Memo on band gap, surface energy, electron affinity and ionisation energy of films that contain sulfur

Below are the band gap, surface energy, electron affinity and ionisation energy for 8 films that contain sulfur. All values come from PBEsol calculations that I ran in VASP.

| crystal | crystal structure | film | band gap (eV) | surface energy (J/m²) | electron affinity (eV) | ionisation energy (eV) |
|---|---|---|---|---|---|---|
| Na4SeS(101) | P4/mmm | 11.5 Å | 2.197 | 0.3 | 1.82 | 4.0 |
| Ag2S(100) | Cmcm | 9.3 Å | 1.407 | 0.3 | 4.20 | 5.6 |
| CaS(001) | rock salt | 5.6 Å | 2.563 | 0.5 | 2.37 | 4.9 |
| Na2In3AgS6(010) | C2/m | 11.3 Å | 1.869 | 0.5 | 3.48 | 5.4 |
| PbSnS2(010) | Amm2 | 6.1 Å | 0.677 | 0.5 | 4.08 | 4.8 |
| Li2S(110) | antifluorite | 10.1 Å | 3.374 | 0.6 | 2.04 | 5.4 |
| ThS2(001) | Pnma | 12.8 Å | 1.492 | 0.7 | 3.66 | 5.2 |
| NaYS2(11-20) | R-3m | 5.9 Å | 1.632 | 1.0 | 2.90 | 4.5 |

Comparing surface energy with ionisation energy across these crystals gives no recognisable trend.